Crystals of space group P-6m2 compared by density, formation energy, lattice parameter a and density of states near the Fermi level

Using VASP 6.6.1, the density, formation energy, lattice parameter a and density of states near the Fermi level of 7 crystals of space group P-6m2 were calculated with OFR2. The results are set out in the table below.

| crystal | density (g/cm³) | formation energy (eV/atom) | a (Å) | DOS within 0.2 eV of the Fermi level (states/eV per atom) |
|---|---|---|---|---|
| NiRu5 | 12.0 | 0.0517 | 2.683 | 0.963 |
| CuRu5 | 11.9 | 0.0893 | 2.684 | 0.849 |
| PtRu5 | 14.1 | 0.0090 | 2.708 | 0.918 |
| AlRu5 | 10.9 | -0.1155 | 2.725 | 0.735 |
| Ti5C2N3 | 5.0 | -1.1019 | 2.939 | 0.800 |
| Nb5C2N3 | 8.0 | -0.9962 | 2.983 | 0.447 |
| Zr5C2N3 | 6.8 | -1.0934 | 3.179 | 0.493 |

There is a tendency for lattice parameter a and density of states near the Fermi level to run in opposite directions: a larger lattice parameter a generally comes with a lower density of states near the Fermi level. Not every pair fits, however. For PtRu5 and CuRu5 the lattice parameter a is 2.708 Å and 2.684 Å, and the density of states near the Fermi level is 0.918 states/eV per atom and 0.849 states/eV per atom, so the larger lattice parameter a here goes with the higher density of states near the Fermi level. Among the crystals listed, 3 contain carbon. Their density of states near the Fermi level averages 0.580 states/eV per atom, compared with 0.866 states/eV per atom for the others.